Values of band gaps calculated for crystals with the zinc-blende structure

The band gaps reported here for 11 crystals with the zinc-blende structure are calculated values. They were obtained with the unnamed code, using LDA. The mean atomic mass is not a calculated quantity. It follows directly from the chemical formula.

```json
[
  {"crystal": "AgI", "mean atomic mass (u)": 117.39, "band gap (eV)": 1.06},
  {"crystal": "AlP", "mean atomic mass (u)": 28.98, "band gap (eV)": 1.42},
  {"crystal": "LiH", "mean atomic mass (u)": 3.97, "band gap (eV)": 4.06},
  {"crystal": "InSb", "mean atomic mass (u)": 118.29, "band gap (eV)": 0.00},
  {"crystal": "CuS", "mean atomic mass (u)": 47.80, "band gap (eV)": 0.00},
  {"crystal": "CaO", "mean atomic mass (u)": 28.04, "band gap (eV)": 3.32},
  {"crystal": "TlBr", "mean atomic mass (u)": 142.14, "band gap (eV)": 2.44},
  {"crystal": "LiBr", "mean atomic mass (u)": 43.42, "band gap (eV)": 4.85},
  {"crystal": "NaH", "mean atomic mass (u)": 12.00, "band gap (eV)": 3.33},
  {"crystal": "BN", "mean atomic mass (u)": 12.41, "band gap (eV)": 4.39},
  {"crystal": "SnTe", "mean atomic mass (u)": 123.16, "band gap (eV)": 0.00}
]
```

The mean atomic masses and band gaps in the table are broadly anticorrelated: crystals with a higher mean atomic mass mostly show a smaller band gap. This trend is not followed by TlBr and CuS. For TlBr, the mean atomic mass is 142.14 u and the band gap is 2.44 eV, while for CuS they are 47.80 u and 0.00 eV. Thus the mean atomic mass of TlBr is higher, but its band gap is larger.